Below are the maximum atomic spin moment and outward shift of the neighbours of 9 point defects in crystals that contain oxygen. The values come from WC calculations done in SIESTA, not from measurement.

```
crystal	crystal structure	defect	max. spin moment of an atom (μB)	mean outward shift of neighbours (Å)
Zn2SiO4	I-42d	Zn vacancy, cell of 27 atoms	0.262	0.049
Hf3GeO8	P-43m	Hf vacancy, cell of 23 atoms	0.586	0.128
Ti3PbO8	Cmmm	Ti vacancy (site 1 of 2), cell of 23 atoms	0.601	0.225
NiAs2O4	P4_2/mbc	O vacancy (next to 2 As and 1 Ni), cell of 27 atoms	1.576	-0.353
MgZn2O3	C2/m	Zn vacancy (site 2 of 2), cell of 23 atoms	0.203	0.117
TiSiO4	F-43m	Si vacancy, cell of 23 atoms	0.838	-0.060
InGaZnO4	R3m	Ga vacancy, cell of 27 atoms	0.540	0.144
Mg3Zn2CdO6	P3m1	Mg vacancy (site 2 of 3), cell of 35 atoms	0.444	0.190
LaNbO4	I4_1/a	La vacancy, cell of 23 atoms	0.628	0.201
```

The outward shift of the neighbours does not follow the maximum atomic spin moment in any clear way in this set. Of all entries, the Ti vacancy in Ti3PbO8 has the largest outward shift of the neighbours (0.225 Å), while the O vacancy in NiAs2O4 has the smallest (−0.353 Å).